## Crystals that contain magnesium, calculated band gaps

We ran PBE calculations in GPAW 26.7.0 with local orbitals for 14 crystals that contain magnesium and report their band gaps in the following table. The geometries used here come from an earlier relaxation with PBEsol. Unlike the other columns, the mean atomic mass is simply worked out from the formula.

```json
[
  {"crystal": "MgSiN2", "structure": "Pna2_1", "band gap (eV)": 4.11, "mean atomic mass (u)": 20.1},
  {"crystal": "NaMg14Nb", "structure": "P-6m2", "band gap (eV)": 0.00, "mean atomic mass (u)": 28.5},
  {"crystal": "MgSc2S4", "structure": "spinel", "band gap (eV)": 1.46, "mean atomic mass (u)": 34.6},
  {"crystal": "MgGaN", "structure": "P4/nmm", "band gap (eV)": 0.00, "mean atomic mass (u)": 36.0},
  {"crystal": "MgZnCd2F8", "structure": "Immm", "band gap (eV)": 3.45, "mean atomic mass (u)": 38.9},
  {"crystal": "MgSn2O5", "structure": "Cmcm", "band gap (eV)": 1.89, "mean atomic mass (u)": 42.7},
  {"crystal": "Mg3As2", "structure": "Pn-3m", "band gap (eV)": 0.56, "mean atomic mass (u)": 44.6},
  {"crystal": "Mg5Cd3S8", "structure": "P-42m", "band gap (eV)": 2.39, "mean atomic mass (u)": 44.7},
  {"crystal": "Na2Mg2SbAs", "structure": "Pmma", "band gap (eV)": 1.00, "mean atomic mass (u)": 48.5},
  {"crystal": "Li2MgPb", "structure": "P6_3/mmc", "band gap (eV)": 0.00, "mean atomic mass (u)": 61.3},
  {"crystal": "MgZn2Se3", "structure": "Imm2", "band gap (eV)": 1.70, "mean atomic mass (u)": 65.3},
  {"crystal": "Na2MgPb", "structure": "P6_3/mmc", "band gap (eV)": 0.00, "mean atomic mass (u)": 69.4},
  {"crystal": "MgZnTe2", "structure": "P3m1", "band gap (eV)": 1.47, "mean atomic mass (u)": 86.2},
  {"crystal": "MgZnHg2Se4", "structure": "I-42m", "band gap (eV)": 0.37, "mean atomic mass (u)": 100.8}
]
```

We see no clear connection between the mean atomic mass and the band gap among these crystals. Splitting the table helps here: 3 crystals contain sodium, with a mean band gap of 0.33 eV, while the other crystals average 1.58 eV. The mean atomic mass barely separates Mg3As2 and Mg5Cd3S8, at 44.6 u and 44.7 u. The band gap does: 0.56 eV against 2.39 eV.